We calculate the maximum shift of a host atom, outward shift of the neighbours and density of states near the Fermi level of 10 point defects in crystals that contain hafnium with PBE, using VASP, and collect the results in the table below.

```
crystal    crystal structure                                                                 defect  max. shift of a host atom (Å)  mean outward shift of neighbours (Å)  DOS within 0.4 eV of the Fermi level (states/eV per atom)
HfTi5C3N3                 Pm                        N-on-C antisite (site 2 of 3), cell of 24 atoms                          0.036                                 0.010                                                      0.340
HfTi2N3               I4/mmm                                    Ti-on-Hf antisite, cell of 30 atoms                          0.038                                -0.029                                                      0.413
Hf3TiC4                 Cmmm                                    Hf-on-Ti antisite, cell of 32 atoms                          0.043                                 0.039                                                      0.151
HfTi6N7                 C2/m                      Hf-on-Ti antisite (site 2 of 3), cell of 28 atoms                          0.047                                 0.036                                                      0.399
HfBe5                 P6/mmm                             Be vacancy (8-fold site), cell of 53 atoms                          0.058                                 0.011                                                      0.269
ZrHfTiN3                P3m1                                           Ti vacancy, cell of 23 atoms                          0.100                                 0.093                                                      0.304
Hf2TiN3                 C2/m                             Hf vacancy (site 1 of 2), cell of 35 atoms                          0.106                                 0.073                                                      0.336
HfPd2                 I4/mmm  Pd vacancy, +2.4% biaxial strain in the (001) plane, cell of 26 atoms                          0.140                                -0.009                                                      0.556
Hf2TaC3               I4/mmm                                           Ta vacancy, cell of 29 atoms                          0.155                                 0.118                                                      0.225
HfCo2            cubic Laves                                    Co-on-Hf antisite, cell of 24 atoms                          0.245                                -0.052                                                      1.314
```

The Co-on-Hf antisite in HfCo2 shows the highest density of states near the Fermi level in the table, at 1.314 states/eV per atom, while the Hf-on-Ti antisite in Hf3TiC4 has the lowest, at 0.151 states/eV per atom. In most cases, a larger outward shift of the neighbours goes together with a lower density of states near the Fermi level. Compare the Ti vacancy in ZrHfTiN3 with the Hf-on-Ti antisite in Hf3TiC4: the Ti vacancy in ZrHfTiN3 has the larger outward shift of the neighbours, 0.093 Å against 0.039 Å, while its density of states near the Fermi level of 0.304 states/eV per atom is higher than the 0.151 states/eV per atom of the Hf-on-Ti antisite in Hf3TiC4.